A computational survey of Debye temperature and c-axis product of resistivity and mean free path in crystals that contain niobium

Using the unnamed code at the PBEsol level, I obtained the Debye temperature and c-axis product of resistivity and mean free path for 11 crystals that contain niobium, as tabulated below.

| crystal | elastic Debye temperature (K) | c-axis product of resistivity and mean free path (×10⁻¹⁶ Ω m²) |
|---|---|---|
| Ta2NbC3 (I4/mmm) | 649.24 | 20.759 |
| NbW3 (P4/mmm) | 365.94 | 8.872 |
| NbAlRhRu (P4mm) | 431.97 | 11.562 |
| Ta2Nb (CdI2 type) | 268.03 | 5.219 |
| NbAlCoCu (P4mm) | 471.24 | 27.249 |
| NbVC (I-4m2) | 464.62 | 16.095 |
| NbAlC2 (P-6m2) | 739.48 | 52.940 |
| NbVPC (R3m) | 607.45 | 14.644 |
| NbSi2 (I4/mmm) | 663.58 | 15.241 |
| TaNb2Ru3 (P4/mmm) | 319.83 | 8.085 |
| TaNbC (P-3m1) | 439.70 | 26.669 |

I observe a tendency for the c-axis product of resistivity and mean free path to increase along with the Debye temperature, with some exceptions. Compare NbVPC and TaNbC. The Debye temperature of NbVPC is higher (607.45 K against 439.70 K), but its c-axis product of resistivity and mean free path is smaller (14.644 ×10⁻¹⁶ Ω m² against 26.669 ×10⁻¹⁶ Ω m²), contrary to the tendency. Calculations of this type leave open whether each crystal can be made. Several of them are known only on paper.